The table below lists the distance to the site's neighbours and change in volume per atom of 12 point defects in crystals that contain phosphorus, all calculated with PBEsol in VASP.

```
crystal      crystal structure                      defect  mean distance to neighbours (Å)  change in volume (%)
GaInP2                    P3m1  Cd-doped, cell of 36 atoms                            2.532                  0.89
ZnSiP2                    P3m1                      25% Cu                            2.216                 −2.13
AlIn2SbP2                 P3m1  Ru-doped, cell of 36 atoms                            2.259                 −1.95
Al3Ga3As4P2               P3m1                    11.1% Si                            2.353                 −0.05
Al6SbAsP4                   Cm   S-doped, cell of 36 atoms                            2.442                 −0.20
GaIn2P3                   P3m1                    8.33% Si                            2.466                  0.44
AlGa6As5P2                 R3m                    16.7% Se                            2.564                  1.34
GaP                   wurtzite                      25% Cd                            2.518                  4.45
Ga4AsP3                    R3m  Sn-doped, cell of 32 atoms                            2.549                  2.35
In5AsP4                    R3m                    8.33% Sn                            2.726                  2.01
Al5GaP6                     Pm  As-doped, cell of 24 atoms                            2.427                  0.94
Ga5BP6                    P3m1  Si-doped, cell of 36 atoms                            2.339                  0.28
```

As a general pattern, the change in volume per atom tends to be larger where the distance to the site's neighbours is larger. Some crystals may not follow it. Not every pair follows it. Compare AlGa6As5P2 with 16.7% Se and GaP with 25% Cd: the distance to the site's neighbours of AlGa6As5P2 with 16.7% Se is 2.564 Å, that of GaP with 25% Cd is 2.518 Å, but for the change in volume per atom we find 1.34 % for AlGa6As5P2 with 16.7% Se and 4.45 % for GaP with 25% Cd, so the change in volume per atom of AlGa6As5P2 with 16.7% Se is smaller. Another counterexample comes from S-doped Al6SbAsP4 and Si-doped Ga5BP6. If you look at the distance to the site's neighbours, S-doped Al6SbAsP4 has the larger value (2.442 Å against 2.339 Å). Now look at the change in volume per atom. Here S-doped Al6SbAsP4 has −0.20 % and Si-doped Ga5BP6 has 0.28 %, so the change in volume per atom of S-doped Al6SbAsP4 is smaller than that of Si-doped Ga5BP6. Even with almost the same distance to the site's neighbours, 2.532 Å for Cd-doped GaInP2 and 2.518 Å for GaP with 25% Cd, these two crystals differ clearly in change in volume per atom, at 0.89 % and 4.45 %. Among these crystals, GaP with 25% Cd has the largest change in volume per atom (4.45 %). The smallest value, −2.13 %, is found for ZnSiP2 with 25% Cu. On average, the change in volume per atom is 1.33 % for the 8 crystals that contain gallium and −0.57 % for the remaining ones.